### Calculated net spin moment per atom and lattice parameter b of crystals of space group P-1

The table lists the net spin moment per atom and lattice parameter b of 12 crystals of space group P-1, calculated with PBE in the unnamed code. Unlike the other columns, the mean atomic mass needs no calculation and follows from the formula.

| crystal | net moment per atom (μB) | b (Å) | mean atomic mass (u) |
|---|---|---|---|
| Li2TiCoO4 | 0.38 | 5.82 | 23 |
| La2NiSiO6 | 0.20 | 5.41 | 46 |
| La2FeSiO6 | 0.40 | 5.41 | 46 |
| La2MnSiO6 | 0.50 | 5.48 | 46 |
| Y4TiNi3O12 | 0.20 | 5.62 | 39 |
| Cu4P2O9 | 0.13 | 7.88 | 31 |
| Li2CuW2O8 | 0.08 | 5.47 | 44 |
| Li2CuMo2O8 | 0.08 | 5.51 | 31 |
| FeHSe2 | 0.00 | 5.96 | 54 |
| Gd4Lu3ScO12 | 1.40 | 5.89 | 70 |
| FeCuRh2F12 | 0.44 | 5.43 | 35 |
| FeCuPt2F12 | 0.31 | 5.53 | 46 |

With a lattice parameter b of 5.96 Å for FeHSe2 and 5.89 Å for Gd4Lu3ScO12, the two are close in lattice parameter b, yet their net spin moments per atom differ clearly: 0.00 μB against 1.40 μB. The lattice parameter b and the net spin moment per atom show no clear relation in this table.